### Films with (100) faces: work function and maximum atomic spin moment

Below are the work function and maximum atomic spin moment of 6 films with (100) faces. They come from vdW-DF-cx calculations in SIESTA. Structural relaxation was done separately, with PBEsol.

| crystal | crystal structure | film | work function (eV) | max. spin moment of an atom (μB) |
|---|---|---|---|---|
| FeNi(100) | P4/nmm | 6.1 Å | 4.095 | 2.969 |
| VPt3(100) | I4/mmm | 5.8 Å | 4.959 | 1.765 |
| Fe2TeSe(100) | Pmmn | 5.8 Å | 4.458 | 1.680 |
| CoCu(100) | C2/m | 16.2 Å | 4.842 | 1.612 |
| TiVO4(100) | P-42_1m | 4.6 Å | 5.022 | 0.837 |
| NaNiO2(100) | C2/m | 7.5 Å | 5.607 | 0.642 |

Work function and maximum atomic spin moment mostly run in opposite directions. A larger work function usually comes with a smaller maximum atomic spin moment. Compare VPt3(100) with Fe2TeSe(100). The work function of VPt3(100) is larger, at 4.959 eV against 4.458 eV. But its maximum atomic spin moment is larger, at 1.765 μB against 1.680 μB. FeNi(100) has the largest maximum atomic spin moment, 2.969 μB. NaNiO2(100) has the smallest maximum atomic spin moment, 0.642 μB.